Numerical results for crystals of space group Cmcm: Debye temperature and longitudinal speed of sound

For 19 crystals of space group Cmcm, the Debye temperature and longitudinal speed of sound were calculated with PET-MAD-S 1.6, using UPET 0.3.1, and are listed below. The column of mean atomic mass is derived from the formula alone.

| crystal | mean atomic mass (u) | elastic Debye temperature (K) | longitudinal speed of sound (km/s) |
|---|---|---|---|
| Cs2LiBi | 120.4 | 108.8 | 2.0 |
| CsYZnTe3 | 111.7 | 161.4 | 2.8 |
| Na2AgAs | 57.2 | 236.3 | 3.5 |
| TaSbO5 | 54.7 | 494.5 | 6.9 |
| NbCu | 78.2 | 303.2 | 5.0 |
| MgZnHF3 | 24.6 | 509.6 | 6.2 |
| BaAsF | 77.1 | 236.2 | 3.8 |
| GaWB | 88.1 | 498.4 | 5.8 |
| Ca2AuC | 72.3 | 233.0 | 3.8 |
| InPbI3 | 140.5 | 92.7 | 2.1 |
| CsSrCl3 | 65.4 | 170.4 | 3.1 |
| YRe2GeC | 109.2 | 325.0 | 5.0 |
| NaMgF3 | 20.9 | 519.6 | 6.2 |
| Na2AgSb | 68.9 | 208.3 | 3.2 |
| NaBCl4 | 29.3 | 171.9 | 3.0 |
| Nb2MoN3 | 54.0 | 656.3 | 7.4 |
| YAg | 98.4 | 202.4 | 3.7 |
| CsNaCl2 | 56.7 | 192.3 | 3.3 |
| K4SbP2 | 48.6 | 226.8 | 3.8 |

Crystals with a higher Debye temperature tend to have a higher longitudinal speed of sound. Na2AgAs and K4SbP2 depart from this tendency. The Debye temperature of Na2AgAs is higher (236.3 K against 226.8 K), but its longitudinal speed of sound is lower (3.5 km/s against 3.8 km/s). The mean Debye temperature is 158.2 K among the 4 crystals that contain caesium and 327.6 K among the others.